The table below lists the density of states near the Fermi level and outward shift of the neighbours of 12 point defects in crystals that contain tantalum, as calculated with PBE in VASP 6.6.1.

| crystal | crystal structure | defect | DOS within 0.4 eV of the Fermi level (states/eV per atom) | mean outward shift of neighbours (Å) |
|---|---|---|---|---|
| Ta3Si4Ge2 | C2 | Ge-on-Si antisite (next to 2 Ge, 7 Si and 5 Ta), cell of 27 atoms | 0.3 | 0.02 |
| TaAl3 | I4/mmm | Al vacancy (site 1 of 2), cell of 35 atoms | 0.3 | -0.03 |
| HfTaC2 | P-6m2 | Hf vacancy, cell of 31 atoms | 0.3 | 0.03 |
| TaVC2 | R-3m | V vacancy, cell of 27 atoms | 0.4 | 0.05 |
| TaAl | R-3m | Al vacancy, cell of 31 atoms | 0.8 | -0.01 |
| Ta5Si3 | I4/mcm | Si vacancy (9-fold site), cell of 31 atoms | 0.4 | -0.05 |
| TiTaNbC3 | P2/m | Nb-on-Ta antisite, cell of 24 atoms | 0.3 | 0.01 |
| TaCo6Mo | P4/mmm | Co vacancy (next to 8 Co and 4 Mo), cell of 31 atoms | 0.9 | -0.02 |
| Ta2Al5Ag | P4/mmm | Al vacancy (next to 8 Al and 4 Ta), cell of 31 atoms | 0.7 | -0.02 |
| TaSi2 | Fddd | Ta vacancy, cell of 35 atoms | 0.3 | -0.06 |
| Ta5NbN6 | Cm | Ta vacancy (site 1 of 4), cell of 23 atoms | 0.3 | 0.07 |
| TaMo3N4 | P-3m1 | Ta vacancy, cell of 31 atoms | 0.4 | 0.02 |

Comparing the outward shift of the neighbours with the density of states near the Fermi level across the table reveals no evident trend. The 3 crystals that contain silicon have a mean outward shift of the neighbours of -0.03 Å, against 0.01 Å for the remaining entries.